Below are 8 point defects in crystals that contain aluminium with their maximum gap near the Fermi level, change in volume per atom and distance to the site's neighbours. All values were calculated in VASP at the PBEsol level.

| crystal | crystal structure | defect | max. gap near the Fermi level (eV) | change in volume (%) | mean distance to neighbours (Å) |
|---|---|---|---|---|---|
| AlP | wurtzite | Ga-doped, cell of 36 atoms | 1.8 | −0.09 | 2.3634 |
| AlInP2 | P-4m2 | Ge-doped, cell of 32 atoms | 0.7 | 0.29 | 2.4239 |
| AlGaAsP | Pmm2 | 12.5% Zn | 1.0 | −0.36 | 2.3840 |
| AlGaAg2S4 | I-4 | Cd-doped, cell of 40 atoms | 1.4 | 1.10 | 2.4929 |
| Al4GaInN6 | P3m1 | O-doped, cell of 36 atoms | 1.0 | 0.51 | 2.0155 |
| AlBiO3 | R3c | Cd-doped, cell of 40 atoms | 2.5 | 4.49 | 2.2226 |
| AlN | zinc blende | 6.25% Ge | 3.2 | 0.22 | 1.8851 |
| Al3InSb4 | P-43m | 12.5% Ge | 0.8 | −2.68 | 2.5236 |

Where the distance to the site's neighbours is larger, the maximum gap near the Fermi level tends to be smaller. Ga-doped AlP goes against this: its distance to the site's neighbours is larger than that of O-doped Al4GaInN6 (2.3634 Å against 2.0155 Å), yet its maximum gap near the Fermi level of 1.8 eV is larger than the 1.0 eV of O-doped Al4GaInN6.